### Calculated effective electron mass, mean nearest-neighbour distance and effective hole mass for crystals of space group Cmcm

Listed here are 11 crystals of space group Cmcm with their effective electron mass, mean nearest-neighbour distance and effective hole mass, as calculated with PBEsol in VASP 6.6.1.

| crystal | electron mass (mₑ) | mean nearest-neighbour distance (Å) | hole mass (mₑ) |
|---|---|---|---|
| Ca4BiAsO | 0.231 | 2.635 | 0.2 |
| Ca4SbPO | 0.244 | 2.596 | 0.3 |
| Sn2IF3 | 0.377 | 2.402 | 0.6 |
| CsAu2Br3 | 0.375 | 2.791 | 0.9 |
| MgZrO3 | 0.413 | 2.062 | 1.0 |
| NaSbO3 | 0.485 | 2.065 | 1.4 |
| VGaO4 | 2.888 | 1.752 | 1.8 |
| NaAuO2 | 0.734 | 2.096 | 2.0 |
| SrLi2Nb2O7 | 0.454 | 2.001 | 2.5 |
| Y3ReO8 | 1.647 | 2.028 | 2.6 |
| KNaCl2 | 0.441 | 2.813 | 4.8 |

On the whole, the effective electron mass is smaller where the mean nearest-neighbour distance is larger. KNaCl2 has a larger mean nearest-neighbour distance than Ca4SbPO (2.813 Å against 2.596 Å), yet its effective electron mass is larger: 0.441 mₑ against 0.244 mₑ. Likewise, NaAuO2 runs against the tendency when set beside MgZrO3: its mean nearest-neighbour distance is larger (2.096 Å against 2.062 Å), while its effective electron mass is larger (0.734 mₑ against 0.413 mₑ). Compare MgZrO3 and Y3ReO8: similar mean nearest-neighbour distance, 2.062 Å and 2.028 Å, but distinctly different effective electron mass, 0.413 mₑ and 1.647 mₑ.

These calculations say nothing about whether each crystal can be made. Some of them exist only on paper.